**A table of minimum direct gaps for crystals of space group R3**

We report the minimum direct gaps of 9 crystals of space group R3, calculated at the PBEsol level with ABINIT. Before the calculations, the structures were relaxed using PBE. We list the mean atomic mass for reference. It follows from the formula. These results do not tell us if every crystal listed can be made. Some exist only on paper.

```
crystal,mean atomic mass (u),minimum direct gap (eV)
Y3GaO6,43.2,4.10
LuAl2GaO6,39.5,3.69
Lu3GaO6,69.1,3.58
Li2TaNbO6,38.4,3.53
Al2GaInO6,33.5,3.06
GaBi3O6,79.3,2.38
MgCdGe2O6,37.8,2.35
Li2GeTeO6,31.0,1.72
ScAlGaInS6,44.9,1.68
```

The minimum direct gap ranges from 1.68 eV for ScAlGaInS6 to 4.10 eV for Y3GaO6. Across these crystals, the mean atomic mass gives little guide to the minimum direct gap. For Li2TaNbO6 and MgCdGe2O6, the mean atomic mass is almost the same (38.4 u and 37.8 u), while the minimum direct gap differs markedly (3.53 eV and 2.35 eV).